**Computed maximum atomic spin moment and formation energy for crystals of space group P4_2/mnm**

For 19 crystals of space group P4_2/mnm I ran PBE+U calculations in VASP 6.6.1 to get the maximum atomic spin moment and formation energy. The values are in the table.

| crystal | max. spin moment of an atom (μB) | formation energy (eV/atom) |
|---|---|---|
| Cs2Mn6O7 | 4.57 | -1.823 |
| Fe2CuF6 | 3.81 | -2.333 |
| Rb2K4Mn2O5 | 4.40 | -1.524 |
| K2Na4Ni2O5 | 1.58 | -1.343 |
| K4Na2Co2O5 | 2.53 | -1.372 |
| Ni2SO6 | 1.70 | -1.047 |
| Ni2SeO6 | 1.57 | -0.945 |
| EuLuInAu2 | 6.74 | -0.700 |
| Fe2ReO6 | 4.25 | -1.820 |
| Cs2Mn4Zn2O7 | 4.54 | -1.756 |
| Rb4K2Mn2O5 | 4.40 | -1.487 |
| Co2TeO6 | 3.05 | -1.362 |
| VCr2O6 | 2.71 | -2.213 |
| SrEu2Cl6 | 6.74 | -2.870 |
| FeCu2F6 | 4.36 | -2.077 |
| CrAg3O3 | 2.92 | -0.769 |
| Na2VF6 | 0.99 | -3.129 |
| Nb2CrO6 | 3.17 | -2.805 |
| LiCrCu2O3 | 3.45 | -1.306 |

Sorting by the maximum atomic spin moment does not bring the formation energy into any recognisable order.